### Calculated shear modulus, elastic constant C11 and elastic constant C44 of crystals of four elements

For 15 crystals of four elements, the shear modulus, elastic constant C11 and elastic constant C44 were calculated with MACE-MPA-0 using MACE. The results are given below.

```
crystal      structure  shear modulus (GPa)  C11 (GPa)  C44 (GPa)
TiCo3Ir3Mo       P-4m2                142.1      419.0     166.15
YSc2Al2N5         R-3m                123.1      380.7     121.13
Zn3CdSe2S2         R3m                 23.6       93.2      19.64
HfTiCN            P3m1                132.0      452.8      93.05
ZrHgSeO2        P4/mmm                 42.7      307.9      21.78
LuSc3AlN5          R3m                145.1      402.5     140.45
Y2CuAgO4         P-6m2                 32.9      159.9      13.94
LaScMn2O6        P-3m1                 57.0      200.5      82.23
NaNdBiI         P4/mmm                 16.4       60.5      10.10
YScFe2O6         P-3m1                 61.3      222.2      89.32
Sr3NbAlO7         I4mm                 58.5      248.9      65.28
AlAu2BiO4        P-3m1                 25.4      121.9      22.61
Sr3Ru2Br2O5     I4/mmm                 24.2      119.6      15.91
TaCo6SiGe          P-6                 59.0      317.6      50.46
Ta3Ir3SiGe2        P-6                 71.0      320.0     102.18
```

In most cases, a higher shear modulus goes with a higher elastic constant C11. The tendency does not hold for LuSc3AlN5 and HfTiCN. Although LuSc3AlN5 has the higher shear modulus, 145.1 GPa compared with 132.0 GPa, its elastic constant C11 of 402.5 GPa is lower than the 452.8 GPa of HfTiCN. Crystals that contain nitrogen, 3 in number, average a shear modulus of 133.4 GPa. The rest average 51.2 GPa.